For 15 oxygen-doped crystals, I ran PBE calculations in CP2K 2026.2 and collected the substitution energy and density of states near the Fermi level in the table below.

<table>
<tr><th>crystal</th><th>crystal structure</th><th>defect</th><th>substitution energy (eV)</th><th>DOS within 0.4 eV of the Fermi level (states/eV per atom)</th></tr>
<tr><td>YB2C2</td><td>P4/mbm</td><td>O-doped, cell of 30 atoms</td><td>1.173</td><td>0.1</td></tr>
<tr><td>AlW2N</td><td>P6_3/mmc</td><td>O-doped, cell of 32 atoms</td><td>-0.379</td><td>0.6</td></tr>
<tr><td>Hf4CN3</td><td>Pm-3m</td><td>O-doped, cell of 32 atoms</td><td>-1.018</td><td>0.3</td></tr>
<tr><td>HfTi2N3</td><td>P-3m1</td><td>O-doped, cell of 24 atoms</td><td>-1.326</td><td>0.4</td></tr>
<tr><td>HfTiN</td><td>Cmmm</td><td>O-doped, cell of 24 atoms</td><td>-1.341</td><td>0.5</td></tr>
<tr><td>Hf5C2N3</td><td>R-3m</td><td>O-doped, cell of 30 atoms</td><td>-1.468</td><td>0.2</td></tr>
<tr><td>Hf2TiN3</td><td>P2/m</td><td>O-doped, cell of 24 atoms</td><td>-1.525</td><td>0.4</td></tr>
<tr><td>ZrTiN2</td><td>R-3m</td><td>O-doped, cell of 32 atoms</td><td>-1.628</td><td>0.4</td></tr>
<tr><td>Zr2HfN3</td><td>P-3m1</td><td>O-doped, cell of 36 atoms</td><td>-1.688</td><td>0.3</td></tr>
<tr><td>Ti3CN2</td><td>P-3m1</td><td>O-doped, cell of 24 atoms</td><td>-1.696</td><td>0.4</td></tr>
<tr><td>Sc3HfN4</td><td>Pm-3m</td><td>O-doped, cell of 32 atoms</td><td>-1.971</td><td>0.2</td></tr>
<tr><td>SnC</td><td>P3m1</td><td>O-doped, cell of 24 atoms</td><td>-1.981</td><td>0.1</td></tr>
<tr><td>TaC</td><td>rock salt</td><td>O-doped, cell of 32 atoms</td><td>-2.143</td><td>0.3</td></tr>
<tr><td>HfMoC</td><td>P3m1</td><td>O-doped, cell of 27 atoms</td><td>-2.214</td><td>0.5</td></tr>
<tr><td>ScTaC2</td><td>R-3m</td><td>O-doped, cell of 28 atoms</td><td>-4.398</td><td>0.2</td></tr>
</table>

There is no clear trend between the substitution energy and the density of states near the Fermi level here. These are neutral defects, and the energies assume exchange of atoms with the pure elements.